Each of the 10 crystals of space group P3m1 in the table was calculated with MACE-MPA-0 in MACE, and the table gives the resulting shear modulus, elastic constant C33 and elastic constant C13.

| crystal | shear modulus (GPa) | C33 (GPa) | C13 (GPa) |
|---|---|---|---|
| Mn2TeSe | 13.72 | 67 | 27 |
| Hf2Ge3SnO9 | 43.18 | 124 | 64 |
| Ga3As2P | 38.24 | 137 | 39 |
| AlGaBP3 | 38.01 | 184 | 56 |
| Al3In3As2N4 | 38.32 | 188 | 72 |
| V3Co2NiSi3 | 52.25 | 224 | 105 |
| ScAl2GaN4 | 71.96 | 271 | 95 |
| Ge2SnC3 | 68.36 | 276 | 68 |
| TaNbN2 | 42.78 | 302 | 196 |
| FeCoNi | 65.64 | 310 | 92 |

The shear modulus ranges from 13.72 GPa for Mn2TeSe to 71.96 GPa for ScAl2GaN4. On the whole, shear modulus and elastic constant C33 rise together in this table: where the shear modulus is higher, the elastic constant C33 is mostly higher too. The tendency does not hold for Hf2Ge3SnO9 and AlGaBP3. Although the shear modulus of Hf2Ge3SnO9 is higher (43.18 GPa compared with 38.01 GPa), its elastic constant C33 of 124 GPa is lower than the 184 GPa of AlGaBP3.